### Density, volume per atom and band gap of crystals that contain bromine from calculation

This table holds calculated values, not measured ones: the density, volume per atom and band gap of 9 crystals that contain bromine, obtained with r2SCAN+D3(BJ) in GPAW.

| crystal | density (g/cm³) | volume per atom (Å³) | band gap (eV) |
|---|---|---|---|
| Li3BrCl2 (I4/mmm) | 2.696 | 17.6 | 6.666 |
| Na3LiBr2Cl2 (Cmm2) | 2.208 | 28.8 | 4.974 |
| Na3LiBr4 (P-43m) | 2.602 | 31.6 | 4.965 |
| BaBr2 (P-62m) | 4.852 | 33.9 | 4.321 |
| Zn2BrCl3 (P3m1) | 4.012 | 21.9 | 3.974 |
| HgBr2 (P4_2/nmc) | 6.025 | 33.1 | 1.755 |
| PbBr4 (P-43m) | 4.846 | 36.1 | 0.831 |
| Cs2SnI4BrCl (I4mm) | 4.534 | 41.0 | 0.650 |
| RuBr3 (P6_3/mcm) | 5.395 | 26.2 | 0.000 |

As a tendency, the band gap falls as the density rises in this table. Compare BaBr2 with Cs2SnI4BrCl. Although BaBr2 has the higher density, 4.852 g/cm³ against 4.534 g/cm³, its band gap of 4.321 eV is larger than that of Cs2SnI4BrCl, 0.650 eV. Of all the crystals here, Li3BrCl2 has the largest band gap (6.666 eV), while RuBr3 has the smallest (0.000 eV). In density, BaBr2 and PbBr4 are nearly twins (4.852 g/cm³ and 4.846 g/cm³). In band gap they are not, with 4.321 eV for BaBr2 and 0.831 eV for PbBr4. Of the crystals in the table, 3 contain lithium. Their mean band gap is 5.535 eV, while the others average 1.922 eV.